For 16 crystals of three elements, I give the mean nearest-neighbour distance and formation energy below. These are calculated values, obtained with SevenNet-l3i5 as implemented in SevenNet. The mean atomic mass needs no calculation. It is fixed by the formula.

```
crystal                mean nearest-neighbour distance (Å)  formation energy (eV/atom)  mean atomic mass (u)
Sn4SeS7 (R3m)                                        2.610                     −0.3660                 64.85
ScTaGe4 (F222)                                       2.734                     −0.3800                 86.07
TiZnO3 (R-3)                                         1.918                     −2.3810                 32.25
Ni6Bi5Sb (R32)                                       2.642                     −0.0753                126.57
La5YO9 (P3m1)                                        2.406                     −3.4331                 61.83
AlInP2 (F-43m)                                       2.437                     −0.4166                 50.94
NbVN2 (P-6m2)                                        2.125                     −0.9323                 42.97
CaTiO3 (Pnma)                                        2.051                     −3.1464                 27.19
Mn3FeSb4 (P2/m)                                      2.666                     −0.0093                 88.46
Zr3GeO8 (Pmmm)                                       2.155                     −2.6865                 39.52
Ti3MoSi4 (Pm)                                        2.482                     −0.7077                 43.99
GaBiO3 (R-3c)                                        2.076                     −1.4509                 65.34
Ta2CuO6 (Cmmm)                                       1.966                     −2.2445                 57.94
PtIrSi (half-Heusler)                                2.468                     −0.6413                138.46
Lu2Zr2O7 (Fd-3m)                                     2.145                     −3.3991                 58.58
Zr3NbO8 (Pmm2)                                       2.080                     −3.0252                 41.21
```

The largest mean nearest-neighbour distance in the table belongs to ScTaGe4, at 2.734 Å, and the smallest to TiZnO3, at 1.918 Å. The formation energy and the mean nearest-neighbour distance tend to rise together in this table. Compare Ta2CuO6 with La5YO9: Ta2CuO6 has the higher formation energy (−2.2445 eV/atom versus −3.4331 eV/atom), but a mean nearest-neighbour distance (1.966 Å) that is smaller than that of La5YO9 (2.406 Å). I find another exception in TiZnO3 and Lu2Zr2O7: TiZnO3 has the higher formation energy of the two (−2.3810 eV/atom versus −3.3991 eV/atom) and still shows a smaller mean nearest-neighbour distance (1.918 Å versus 2.145 Å).